**Table of density, Drude plasma energy and product of resistivity and mean free path for crystals of two elements**

Calculations with PBEsol in Quantum ESPRESSO yield the density, Drude plasma energy and product of resistivity and mean free path of the 16 crystals of two elements in the table. The column of mean atomic mass is derived from the formula rather than calculated.

```
crystal	density (g/cm³)	Drude plasma energy (eV)	mean atomic mass (u)	resistivity × mean free path (×10⁻¹⁶ Ω m²)
NiIr (R-3m)	16.76	7.590	125.5	4.201
NiRu2 (fluorite)	10.25	7.166	86.9	4.314
AgRu (R-3m)	11.69	7.112	104.5	5.352
HfRh3 (Cu3Au type)	13.72	6.093	121.8	7.046
W3Mo2 (I4/mmm)	15.91	7.840	148.7	7.293
LiAl3 (Cu3Au type)	2.28	8.694	22.0	8.071
ZnAu (CsCl type)	14.29	9.502	131.2	8.152
Ni2Si (I4/mmm)	6.67	6.666	48.5	8.791
ScCd (CsCl type)	6.17	4.169	78.7	11.235
ZrTi (WC type)	5.87	3.697	69.5	14.089
YRh (CsCl type)	8.22	4.278	95.9	14.803
Ti2O (CdI2 type)	5.20	3.627	37.2	16.292
LaMg3 (Fm-3m)	3.43	4.075	53.0	16.631
Sc2O (I4_1/amd)	3.88	2.970	35.3	17.663
SrAl4 (I4/mmm)	2.99	4.383	39.1	20.657
KBa (CsCl type)	2.27	2.924	88.2	25.271
```

At the extremes of product of resistivity and mean free path stand KBa with 25.271 ×10⁻¹⁶ Ω m² and NiIr with 4.201 ×10⁻¹⁶ Ω m². The density and the product of resistivity and mean free path tend to move in opposite directions across the table. A counterexample is YRh, whose density of 8.22 g/cm³ is higher than the 2.28 g/cm³ of LiAl3, while its product of resistivity and mean free path, 14.803 ×10⁻¹⁶ Ω m², is larger than the 8.071 ×10⁻¹⁶ Ω m² found for LiAl3. The 3 crystals that contain nickel have a mean product of resistivity and mean free path of 5.769 ×10⁻¹⁶ Ω m², the others one of 13.273 ×10⁻¹⁶ Ω m². The density hardly separates LiAl3 from KBa, at 2.28 g/cm³ and 2.27 g/cm³, while the product of resistivity and mean free path does, at 8.071 ×10⁻¹⁶ Ω m² and 25.271 ×10⁻¹⁶ Ω m².